Point defects in crystals that contain cobalt: calculated change in volume per atom, distance to the site's neighbours and density of states near the Fermi level

The following table reports calculated values of the change in volume per atom, distance to the site's neighbours and density of states near the Fermi level for 8 point defects in crystals that contain cobalt, obtained at the HSEsol level in the unnamed plane-wave code.

<table>
<tr><th>crystal</th><th>crystal structure</th><th>defect</th><th>change in volume (%)</th><th>mean distance to neighbours (Å)</th><th>DOS within 0.4 eV of the Fermi level (states/eV per atom)</th></tr>
<tr><td>CoPtO2</td><td>R-3m</td><td>In-doped, cell of 28 atoms</td><td>4.225</td><td>2.0698</td><td>0.09</td></tr>
<tr><td>AlCo2Si2</td><td>P-3m1</td><td>Pt-doped, cell of 30 atoms</td><td>2.390</td><td>2.5351</td><td>0.20</td></tr>
<tr><td>FeCo2Si</td><td>Heusler</td><td>Zn-doped, cell of 32 atoms</td><td>1.323</td><td>2.4718</td><td>0.13</td></tr>
<tr><td>CoSi2</td><td>fluorite</td><td>Cr-doped, cell of 24 atoms</td><td>1.169</td><td>2.4178</td><td>0.22</td></tr>
<tr><td>Hf4Co7Ge6</td><td>Im-3m</td><td>Ir-doped, cell of 34 atoms</td><td>0.991</td><td>2.5227</td><td>0.34</td></tr>
<tr><td>CoSn2</td><td>I4/mcm</td><td>Pb-doped, cell of 24 atoms</td><td>0.828</td><td>3.1188</td><td>0.32</td></tr>
<tr><td>V3Co</td><td>Pm-3n</td><td>Cu-doped, cell of 32 atoms</td><td>0.601</td><td>2.5824</td><td>0.63</td></tr>
<tr><td>ScZr3Co8</td><td>R3m</td><td>Ti-doped, cell of 48 atoms</td><td>-0.440</td><td>2.7745</td><td>0.76</td></tr>
</table>

At one end of the range of densities of states near the Fermi level stands Ti-doped ScZr3Co8 with 0.76 states/eV per atom, at the other In-doped CoPtO2 with 0.09 states/eV per atom. Taken together, the entries show the density of states near the Fermi level falling as the change in volume per atom grows in most cases, so that a larger change in volume per atom mostly goes with a lower density of states near the Fermi level. One departure from the trend concerns Pt-doped AlCo2Si2 and Zn-doped FeCo2Si. Although the change in volume per atom of Pt-doped AlCo2Si2 is larger, at 2.390 % compared with 1.323 %, its density of states near the Fermi level is higher, 0.20 states/eV per atom against 0.13 states/eV per atom. Averaged over the 3 crystals that contain silicon, the density of states near the Fermi level is 0.18 states/eV per atom, while the other crystals average 0.43 states/eV per atom.